The table lists 9 crystals of space group Pm-3m together with their longitudinal speed of sound, Debye temperature and formation energy, calculated with MACE-MPA-0 in MACE.

| crystal | longitudinal speed of sound (km/s) | elastic Debye temperature (K) | formation energy (eV/atom) |
|---|---|---|---|
| SnPb3O | 3.012 | 151.9 | -0.366 |
| Ba3PbO | 3.145 | 184.4 | -1.404 |
| CdPb3S4 | 3.461 | 210.7 | -0.489 |
| La3ScN | 3.946 | 250.2 | -0.513 |
| Lu3ScS4 | 4.756 | 317.8 | -1.870 |
| Li8Se3S | 5.278 | 415.1 | -1.282 |
| Ca3PN | 7.191 | 512.7 | -1.045 |
| TiNb3N4 | 7.501 | 521.0 | -1.135 |
| GaFe3C | 6.881 | 557.6 | -0.075 |

With respect to the formation energy, the extremes are GaFe3C at -0.075 eV/atom and Lu3ScS4 at -1.870 eV/atom. Within this table, the longitudinal speed of sound and the formation energy show no clear relation.